We calculated the net spin moment per atom and mean nearest-neighbour distance of 6 crystals that contain selenium using PBE+D3(BJ) as implemented in GPAW 26.7.0, and the results are collected in the following table. The mean atomic mass requires no calculation, as it is fixed by the chemical formula.

```
crystal            net moment per atom (μB)  mean nearest-neighbour distance (Å)  mean atomic mass (u)
Hf2VSe6 (C2/m)                          0.1                                2.590                 97.97
V2Pt3Se9S (P3m1)                        0.2                                2.501                 95.33
Hf3V2Se8S2 (P3m1)                       0.1                                2.567                 88.88
VSn2Se4S2 (C2/m)                        0.1                                2.547                 74.26
VReSeS3 (P3m1)                          0.2                                2.385                 68.72
ZrVSe2S2 (P3m1)                         0.2                                2.501                 60.70
```

The largest mean nearest-neighbour distance in the table is found for Hf2VSe6, at 2.590 Å, and the smallest for VReSeS3, at 2.385 Å. Across the table, the mean nearest-neighbour distance generally runs opposite to the net spin moment per atom: where the net spin moment per atom is larger, the mean nearest-neighbour distance is usually smaller. Some of these crystals exist only on paper, and calculations of this kind cannot show whether all of them can be made.